The table lists the gap between filled and empty levels and maximum atomic spin moment of 8 point defects in crystals that contain germanium, calculated with PBE in GPAW. The structures were not relaxed with the method used here but were obtained earlier with PBEsol.

\begin{tabular}{lrrrr}
\hline
crystal & crystal structure & defect & gap between filled and empty levels (eV) & max. spin moment of an atom (μB) \\
\hline
HfSiGe2O8 & Cmmm & 12.5\% N & 0.201 & 0.3 \\
GeO2 & P3\_121 & N-doped, cell of 27 atoms & 1.217 & 0.3 \\
Si3Ge3N8 & R-3m & Ge vacancy (6-fold site), cell of 27 atoms & 0.000 & 0.2 \\
CrGeTe3 & – & Ga-doped, sheet, cell of 30 atoms & 0.274 & 2.8 \\
GeSnO4 & P-42\_1m & Sn vacancy, cell of 23 atoms & 0.000 & 0.4 \\
Li2ZnGeO4 & Pc & 6.25\% N & 0.625 & 0.3 \\
Mg2TiGeO6 & R3 & Ga-doped, cell of 40 atoms & 0.000 & 0.1 \\
SiGeSnN4 & Cc & Nb-doped, cell of 28 atoms & 0.000 & 0.4 \\
\hline
\end{tabular}

Knowing the maximum atomic spin moment of a crystal in this table does not allow a useful estimate of its gap between filled and empty levels.